This page collects the minimum optical phonon frequency and transverse speed of sound of 11 crystals that contain gallium, as calculated with SevenNet-0 in SevenNet. The mean atomic mass depends only on the formula, so it is not an outcome of the calculations.

```
crystal,min. optical phonon at Γ (cm⁻¹),mean atomic mass (u),transverse speed of sound (km/s)
Eu3GaO (Pm-3m),46.97,108.32,1.9
ScGaIn4N6 (P3m1),48.42,54.83,2.8
Al2Ga3Sb4As (Cm),51.34,82.51,1.9
GaSbO4 (P3_121),31.25,42.58,1.7
LaZnGa (P-6m2),28.47,91.34,1.3
Ga5As4P (Imm2),61.79,67.93,2.4
AlGaSbAs (R3m),60.42,73.35,2.1
GaIn6N7 (R3m),39.65,61.19,2.8
Ga2SiO5 (Pnma),80.69,30.94,3.7
AlGa3InSb5 (Imm2),34.91,95.98,1.7
Ga2CuPSe2 (I-4m2),58.97,65.32,2.2
```

Of all the entries, Ga2SiO5 comes out with the highest transverse speed of sound (3.7 km/s) and LaZnGa with the lowest transverse speed of sound (1.3 km/s). Broadly speaking, crystals whose minimum optical phonon frequency is higher mostly have a higher transverse speed of sound too. This does not hold for AlGaSbAs and GaIn6N7. The minimum optical phonon frequency of AlGaSbAs is higher (60.42 cm⁻¹ against 39.65 cm⁻¹), but its transverse speed of sound of 2.1 km/s is lower than the 2.8 km/s of GaIn6N7. The 4 crystals that contain antimony have a mean transverse speed of sound of 1.9 km/s, compared with 2.4 km/s for the rest. Bear in mind that such calculations cannot tell us whether each of these crystals can be made, and some exist only on paper.